### Crystals that contain rubidium: band gaps

We calculated the band gaps of 8 crystals that contain rubidium with r2SCAN, using the unnamed plane-wave code, and collected the results in the table. The formula alone determines the mean atomic mass, so that column is not a result of the calculations.

| crystal | structure | mean atomic mass (u) | band gap (eV) |
|---|---|---|---|
| Rb3Ag | Cu3Au type | 91.07 | 0.00 |
| Rb2GeF6 | P-3m1 | 39.73 | 7.25 |
| Rb3Sr | Cu3Au type | 86.01 | 0.00 |
| RbZnBr3 | cubic perovskite | 78.11 | 0.78 |
| RbSrBr3 | cubic perovskite | 82.56 | 4.60 |
| RbBr | Pm-3m | 82.69 | 4.83 |
| RbAlMo2O8 | P-3m1 | 36.03 | 4.36 |
| Rb2Hg | antifluorite | 123.84 | 0.00 |

In most cases a crystal with a larger band gap than another has a lower mean atomic mass. One pair that goes against it is RbBr (band gap 4.83 eV, mean atomic mass 82.69 u) and RbZnBr3 (band gap 0.78 eV, mean atomic mass 78.11 u). RbBr has the larger band gap, yet its mean atomic mass is higher.